For 9 crystals that contain selenium, we collect here the mean nearest-neighbour distance, formation energy and density as calculated with PBEsol+D3(BJ) using GPAW.

| crystal | mean nearest-neighbour distance (Å) | formation energy (eV/atom) | density (g/cm³) |
|---|---|---|---|
| Hg4TeSe3 (P-43m) | 2.66 | −0.13 | 8.25 |
| SeS3 (Im-3m) | 2.58 | 0.13 | 4.22 |
| ZnCdHgSe3 (P3m1) | 2.51 | −0.39 | 6.66 |
| MgZnSe2 (P-6m2) | 2.49 | −0.77 | 4.60 |
| BeCd3TeSe3 (P3m1) | 2.48 | −0.43 | 5.75 |
| AlCdAsSe (R3m) | 2.46 | −0.42 | 4.99 |
| Li2Ga2TeSe3 (C2) | 2.45 | −0.77 | 4.55 |
| Zn4TeSe3 (P-43m) | 2.45 | −0.52 | 5.68 |
| Zn2SeS (P3m1) | 2.33 | −0.73 | 4.99 |

The mean nearest-neighbour distance spans from 2.33 Å for Zn2SeS up to 2.66 Å for Hg4TeSe3. Broadly, crystals with a higher formation energy also tend to have a larger mean nearest-neighbour distance. Still, there are departures from the trend, such as Zn4TeSe3 and MgZnSe2. Here Zn4TeSe3 has the higher formation energy, at −0.52 eV/atom against −0.77 eV/atom, while its mean nearest-neighbour distance is smaller, at 2.45 Å against 2.49 Å.